Band gap, effective electron mass and effective hole mass of crystals that contain sodium

For 6 crystals that contain sodium, the band gap, effective electron mass and effective hole mass were calculated with r2SCAN using VASP, and the results are given below. Structures used here come from an earlier relaxation with PBEsol.

\begin{tabular}{lrrrr}
\hline
crystal & structure & band gap (eV) & electron mass (mₑ) & hole mass (mₑ) \\
\hline
NaLaMg4As4 & P2/m & 1.22 & 0.424 & 0.321 \\
KNa4AuSb2 & R-3m & 0.65 & 0.533 & 0.406 \\
NaNbS2 & P6\_3/mmc & 0.79 & 0.562 & 0.628 \\
NaMgHBr2 & Pmmm & 4.43 & 0.383 & 1.208 \\
NaLiTa2Ge2O10 & C2 & 3.97 & 0.685 & 4.517 \\
NaO3F & P2\_13 & 3.28 & 4.595 & 5.948 \\
\hline
\end{tabular}

A larger effective hole mass is, as a rule, accompanied by a larger effective electron mass. The tendency does not hold for NaMgHBr2 and KNa4AuSb2. Although the effective hole mass of NaMgHBr2, 1.208 mₑ, is larger than that of KNa4AuSb2, 0.406 mₑ, its effective electron mass of 0.383 mₑ is smaller than the 0.533 mₑ of KNa4AuSb2.